Calculated change in volume per atom and maximum atomic spin moment for point defects in crystals that contain silicon

Below are 6 point defects in crystals that contain silicon. For each one, the table gives change in volume per atom and maximum atomic spin moment. The values come from PBEsol calculations in VASP 6.6.1.

| crystal | crystal structure | defect | change in volume (%) | max. spin moment of an atom (μB) |
|---|---|---|---|---|
| NbMnSi | P-62m | 11.1% Ga | 0.6 | 1.07 |
| Si3Ge3N8 | C2 | C-doped, cell of 28 atoms | 1.2 | 0.34 |
| ZrHfSi2O8 | P-4m2 | 12.5% N | 1.2 | 0.53 |
| Si | diamond | Nb-doped, cell of 32 atoms | 1.3 | 0.56 |
| KAlSiO4 | P6_3 | In-doped, cell of 42 atoms | 4.7 | 0.12 |
| SiO2 | I-4m2 | 20% Ag | 14.4 | 0.31 |

There is a tendency here. A larger change in volume per atom mostly means a smaller maximum atomic spin moment. Nb-doped Si and C-doped Si3Ge3N8 are one exception. The change in volume per atom of Nb-doped Si is larger (1.3 % against 1.2 %). But its maximum atomic spin moment is larger (0.56 μB against 0.34 μB). 3 crystals here contain oxygen. Their mean change in volume per atom is 6.8 %. For the others, it is 1.0 %.